The table below lists the lattice parameter a and formation energy of 7 crystals of space group Pn-3m that contain germanium, all calculated with PBEsol in VASP 6.6.1.

```
crystal,a (Å),formation energy (eV/atom)
Ca3MgGe2,6.964,-0.497
Co2Si3Ge,5.375,-0.460
Ni2Si3Ge,5.467,-0.368
Co2SiGe3,5.521,-0.274
Ni2SiGe3,5.603,-0.262
Pd2Si3Ge,5.814,-0.260
Ru2Si3Ge,5.691,-0.207
```

Comparing formation energy with lattice parameter a, we find no clear relation between the two in this table. The largest lattice parameter a in the table belongs to Ca3MgGe2 (6.964 Å). The smallest belongs to Co2Si3Ge (5.375 Å).